Listed here are 16 crystals of space group I4mm together with their formation energy and minimum direct gap. The calculations used PBEsol as implemented in Quantum ESPRESSO. Unlike the other columns, the mean atomic mass needs no calculation beyond the formula.

| crystal | formation energy (eV/atom) | mean atomic mass (u) | minimum direct gap (eV) |
|---|---|---|---|
| YScAlN3 | -1.5456 | 33.81 | 0.432 |
| Sr3HfTiO7 | -3.2679 | 50.10 | 2.124 |
| HfMoO5 | -2.4848 | 50.63 | 0.947 |
| Li2TaNbO6 | -2.6313 | 38.37 | 1.984 |
| Ca4BiSbO | -1.6309 | 72.44 | 1.078 |
| SrLaScO4 | -3.3461 | 47.93 | 3.307 |
| SnPb2TeSe2 | -0.4214 | 136.44 | 0.228 |
| ZrWO5 | -2.5695 | 50.72 | 1.375 |
| Ca4SbPO | -1.7043 | 47.01 | 1.220 |
| Ca3NbAlO7 | -3.0085 | 29.34 | 1.073 |
| Sr3ZrHfO7 | -3.3061 | 53.71 | 3.463 |
| Ba3NbAlO7 | -2.9457 | 53.66 | 0.627 |
| Y2Sc2InN5 | -1.4957 | 45.26 | 0.231 |
| Sr3ZrTiO7 | -3.2117 | 42.83 | 2.135 |
| RbScTiO4 | -2.7291 | 34.61 | 2.327 |
| ScAlInN3 | -0.9682 | 38.13 | 0.928 |

SnPb2TeSe2 and SrLaScO4 mark the two ends of the range in formation energy, with -0.4214 eV/atom and -3.3461 eV/atom. On the whole, formation energy runs against minimum direct gap: where the minimum direct gap is larger, the formation energy tends to be lower. Ca4SbPO and Ba3NbAlO7 go against this: Ca4SbPO has the larger minimum direct gap of the two (1.220 eV against 0.627 eV), yet its formation energy is higher, -1.7043 eV/atom against -2.9457 eV/atom.